**Table of density of states near the Fermi level, work function, surface energy and mean nearest-neighbour distance for films that contain niobium**

Listed here are the density of states near the Fermi level, work function, surface energy and mean nearest-neighbour distance of 10 films that contain niobium, each value calculated with PBE in the unnamed plane-wave code.

```
crystal            crystal structure    film  DOS within 0.2 eV of the Fermi level (states/eV per atom)  work function (eV)  surface energy (J/m²)  mean nearest-neighbour distance (Å)
Sc2Nb2AgAu(010)                   Cm   4.5 Å                                                        1.0                 3.6                  1.538                                 2.80
Ta2NbGe6(001)                   C222  13.6 Å                                                        0.6                 4.4                  1.733                                 2.62
TaNbRu2(110)                  P4/mmm   8.7 Å                                                        1.0                 4.6                  2.358                                 2.65
Ti5Nb(010)                        Cm   5.7 Å                                                        1.6                 3.4                  1.910                                 2.70
HfNbO4(001)                   I4_1/a  10.4 Å                                                        0.6                 3.7                  0.857                                 1.99
TiNbAl2Ru4(10-10)               R-3m   3.8 Å                                                        1.0                 4.2                  2.650                                 2.47
SrNb2PbO6(100)                 I-42m  11.5 Å                                                        0.4                 3.1                  0.898                                 2.09
TiNb4N5(110)                  I4/mmm   8.8 Å                                                        0.5                 3.1                  1.069                                 2.14
Nb2W3(010)                      Fmmm   6.8 Å                                                        1.1                 4.7                  2.921                                 2.75
TaNb5N6(10-10)                 P-62m   4.4 Å                                                        0.9                 3.8                  2.867                                 2.12
```

The density of states near the Fermi level ranges from 0.4 states/eV per atom for SrNb2PbO6(100) to 1.6 states/eV per atom for Ti5Nb(010). Crystals with a larger mean nearest-neighbour distance mostly have a higher density of states near the Fermi level as well. One deviation concerns Sc2Nb2AgAu(010) and Ti5Nb(010): with 2.80 Å against 2.70 Å, Sc2Nb2AgAu(010) has the larger mean nearest-neighbour distance, yet its density of states near the Fermi level, 1.0 states/eV per atom, is lower than the 1.6 states/eV per atom of Ti5Nb(010). In mean nearest-neighbour distance, SrNb2PbO6(100) and TaNb5N6(10-10) are almost equal, at 2.09 Å and 2.12 Å. In density of states near the Fermi level they are not, at 0.4 states/eV per atom and 0.9 states/eV per atom.